Calculated surface energy, mean nearest-neighbour distance, band gap and electron affinity for 7 films with (10-10) faces. Method PBEsol, program unnamed.

```
crystal,crystal structure,film,surface energy (J/m²),mean nearest-neighbour distance (Å),band gap (eV),electron affinity (eV)
AlAgO2(10-10),P6_3/mmc,5.0 Å,0.936,1.898,1.2,3.9
ThNa2F6(10-10),P-62m,15.6 Å,0.261,2.258,6.5,1.3
WTeO6(10-10),R-3,7.3 Å,0.945,1.812,1.0,6.8
ZnO(10-10),wurtzite,14.0 Å,1.000,1.926,0.8,5.0
Mg3N2(10-10),P6_3/mmc,6.0 Å,1.312,2.035,0.5,3.0
Zn2CdSe3(10-10),P6_3mc,7.1 Å,0.306,2.426,1.5,4.1
Ga2InP3(10-10),P6_3mc,10.2 Å,0.640,2.366,1.0,4.1
```

In most rows a larger band gap goes with a lower surface energy. AlAgO2(10-10) vs Ga2InP3(10-10): the band gap of AlAgO2(10-10) is larger (1.2 eV vs 1.0 eV), its surface energy higher (0.936 J/m² vs 0.640 J/m²). Contrary to the trend. The largest band gap belongs to ThNa2F6(10-10) (6.5 eV) and the smallest to Mg3N2(10-10) (0.5 eV).